# Computed values for crystals of space group P-62m: mean nearest-neighbour distance, maximum atomic spin moment and formation energy

This table covers 8 crystals of space group P-62m. For each, the mean nearest-neighbour distance, maximum atomic spin moment and formation energy were computed with PBE. Quantum ESPRESSO 7.5 was used.

| crystal | mean nearest-neighbour distance (Å) | max. spin moment of an atom (μB) | formation energy (eV/atom) |
|---|---|---|---|
| MnPtP | 2.3750 | 3.2 | -0.37 |
| FePtAs | 2.5092 | 2.7 | 0.03 |
| FePtSb | 2.6818 | 2.7 | 0.15 |
| MnCuP | 2.3320 | 2.6 | -0.16 |
| CrFePd2P2 | 2.3921 | 2.6 | -0.27 |
| FePtP | 2.3160 | 2.5 | -0.19 |
| CrFeCo2P2 | 2.2261 | 1.9 | -0.53 |
| Cu2PdRh3 | 2.6700 | 0.4 | 0.10 |

At the top of the range in mean nearest-neighbour distance stands FePtSb, with 2.6818 Å. At the bottom stands CrFeCo2P2, with 2.2261 Å. A tendency is seen between formation energy and mean nearest-neighbour distance. Where the formation energy is higher, the mean nearest-neighbour distance is mostly larger too. One exception is MnCuP compared with CrFePd2P2: MnCuP has the higher formation energy of the two (-0.16 eV/atom against -0.27 eV/atom), yet its mean nearest-neighbour distance is smaller (2.3320 Å against 2.3921 Å). Down one group, with all else kept, the mean nearest-neighbour distance rises step by step: FePtP 2.3160 Å, FePtAs 2.5092 Å, FePtSb 2.6818 Å.